Crystals that contain magnesium and their volume per atom and band gap

So far, 13 crystals that contain magnesium have been calculated with r2SCAN+rVV10 in the unnamed code, and their volume per atom and band gap are listed in the table. The mean atomic mass is not a calculated result but follows from the formula.

| crystal | structure | mean atomic mass (u) | volume per atom (Å³) | band gap (eV) |
|---|---|---|---|---|
| MgCo2O4 | Pmmn | 29.5 | 9.4 | 1.450 |
| MgCdTe2 | P-4m2 | 98.0 | 34.0 | 2.012 |
| MgSiN2 | R3m | 20.1 | 10.7 | 2.131 |
| MgZnO2 | Pmn2_1 | 30.4 | 11.7 | 2.179 |
| MgPbO2 | P4mm | 65.9 | 17.5 | 2.184 |
| MgZnSeS | P3m1 | 50.2 | 22.5 | 2.311 |
| MgBeC4 | Cmmm | 13.6 | 11.2 | 2.348 |
| MgCdS2 | P3m1 | 50.2 | 23.8 | 2.469 |
| MgC2 | rutile | 16.1 | 12.6 | 2.833 |
| Mg3TeO6 | R-3 | 29.7 | 10.9 | 4.002 |
| Ca3MgO4 | P4/mmm | 26.1 | 12.7 | 4.351 |
| CaMgCl4 | P2/m | 34.4 | 24.8 | 5.576 |
| MgCl2 | CdI2 type | 31.7 | 22.1 | 6.330 |

With some exceptions, the crystals whose volume per atom is larger also show a higher mean atomic mass. For MgBeC4 and MgCo2O4, things go the other way: MgBeC4 leads in volume per atom with 11.2 Å³ against 9.4 Å³, but its mean atomic mass is lower, at 13.6 u compared with 29.5 u.